### Crystals of space group P-62c and their elastic constant C12, density, lattice parameter a and shear modulus

For 6 crystals of space group P-62c, the table gives the elastic constant C12, density, lattice parameter a and shear modulus. These values come from calculations with PBEsol, carried out in the unnamed code.

```
crystal    C12 (GPa)  density (g/cm³)   a (Å)  shear modulus (GPa)
Ta2NbP3       142.91              8.6  6.1523                 53.9
BaAlBO3F2      78.70              4.5  4.8711                 40.4
Ta2NbN3       221.46             12.2  5.1837                190.5
BaGaBO3F2      77.26              5.2  4.8780                 40.0
BaInBO3F2      83.00              5.5  5.0053                 30.5
BaScBO3F2      74.76              4.5  4.9656                 32.2
```

As a rule, though not a strict one, the crystals with a higher elastic constant C12 are also those with a higher density. BaAlBO3F2 does not fit this tendency: its elastic constant C12 is higher than that of BaGaBO3F2 (78.70 GPa against 77.26 GPa), yet its density is lower (4.5 g/cm³ against 5.2 g/cm³). With one element exchanged for its heavier group partner each time, the elastic constant C12 changes without a consistent direction: BaAlBO3F2 78.70 GPa, BaGaBO3F2 77.26 GPa, BaInBO3F2 83.00 GPa. Of all the crystals listed, Ta2NbN3 has the highest elastic constant C12 (221.46 GPa) and BaScBO3F2 the lowest (74.76 GPa).